Results for crystals of three elements: volume per atom, band gap and density

The following table holds calculated volume per atom, band gap and density for 10 crystals of three elements. The calculations used B3LYP and were run in the unnamed code. Only the mean atomic mass comes from the formula. It is not an outcome of the calculations.

\begin{tabular}{lrrrr}
\hline
crystal & volume per atom (Å³) & band gap (eV) & density (g/cm³) & mean atomic mass (u) \\
\hline
LiGaS2 (I-42d) & 20.70 & 4.278 & 2.8 & 35.2 \\
AlAgS2 (P3m1) & 19.28 & 3.008 & 4.3 & 49.7 \\
ScAgS2 (P3m1) & 22.00 & 3.054 & 4.1 & 54.2 \\
LuSiO (R-3m) & 16.80 & 1.821 & 7.2 & 73.0 \\
CuScO2 (R-3m) & 13.11 & 4.055 & 4.4 & 35.1 \\
LiScO2 (R-3m) & 12.63 & 5.771 & 2.8 & 21.0 \\
ScAgO2 (R-3m) & 14.25 & 3.826 & 5.4 & 46.2 \\
AgGaS2 (P3m1) & 20.09 & 1.889 & 5.0 & 60.4 \\
LiAlS2 (I-42d) & 20.29 & 5.199 & 2.0 & 24.5 \\
AlAuTe2 (I-42d) & 31.63 & 1.237 & 6.3 & 119.8 \\
\hline
\end{tabular}

Of the crystals in the table, LiScO2 has the largest band gap, 5.771 eV, and AlAuTe2 the smallest band gap, 1.237 eV. On the whole, a larger band gap goes with a lower mean atomic mass.

LiGaS2 and CuScO2 go against this tendency: LiGaS2 has the larger band gap of the two (4.278 eV against 4.055 eV), yet its mean atomic mass, 35.2 u, is higher than that of CuScO2, 35.1 u. Averaged over the 3 crystals that contain lithium, the band gap is 5.083 eV. Over the remaining crystals it is 2.699 eV.